**Estimated Vickers hardness and mean nearest-neighbour distance of crystals of space group Cm**

Here are 9 crystals of space group Cm, and for each one we've got the estimated Vickers hardness and mean nearest-neighbour distance, computed with PET-MAD-S 1.6 using UPET 0.3.1.

```
crystal     estimated Vickers hardness (GPa)  mean nearest-neighbour distance (Å)
Ga6Sb3As2P                               5.4                                2.480
Al5GaAs3P3                               6.5                                2.395
Al6As5P                                  6.2                                2.432
Si2Ge3Sn3                                4.4                                2.510
Si3Ge2SnC2                               9.9                                2.094
AlGa5N6                                 17.1                                1.926
Al3Ga2InP6                               6.7                                2.374
SiGe2Sn3                                 4.1                                2.541
Si6GeSn                                  7.1                                2.388
```

Mean nearest-neighbour distance and estimated Vickers hardness mostly pull in opposite directions in this table. It doesn't hold for Si6GeSn compared with Al3Ga2InP6. Its mean nearest-neighbour distance is larger (2.388 Å against 2.374 Å), yet its estimated Vickers hardness, at 7.1 GPa, is higher than that of Al3Ga2InP6, at 6.7 GPa. Of all the crystals listed, SiGe2Sn3 comes out with the largest mean nearest-neighbour distance, 2.541 Å, while AlGa5N6 has the smallest, 1.926 Å.